Below are density of states near the Fermi level and degree of spin polarisation near the Fermi level for 8 crystals that contain barium. They come from calculations with r2SCAN, carried out in Quantum ESPRESSO. Before these calculations, all structures were relaxed with PBEsol.

| crystal | structure | DOS within 0.2 eV of the Fermi level (states/eV per atom) | degree of spin polarisation (%) |
|---|---|---|---|
| BaMnPd2 | P4/mmm | 0.384 | 19.4 |
| BaMnAu2 | P4/mmm | 0.645 | 39.2 |
| Ba2NbVO6 | P4/mmm | 0.238 | 84.8 |
| Ba2TaVO6 | P4/mmm | 0.239 | 87.9 |
| Ba2ZrMoO6 | Fm-3m | 0.315 | 99.9 |
| BaFeO3 | P6_3/mmc | 0.293 | 100.0 |
| Ba2CaOsO6 | Fm-3m | 0.434 | 100.0 |
| BaCoO3 | P6_3/mmc | 0.435 | 100.0 |

Knowing the density of states near the Fermi level of a crystal here says little about its degree of spin polarisation near the Fermi level. Calculations of this kind do not show whether all of these crystals can be made. Some of them exist only on paper.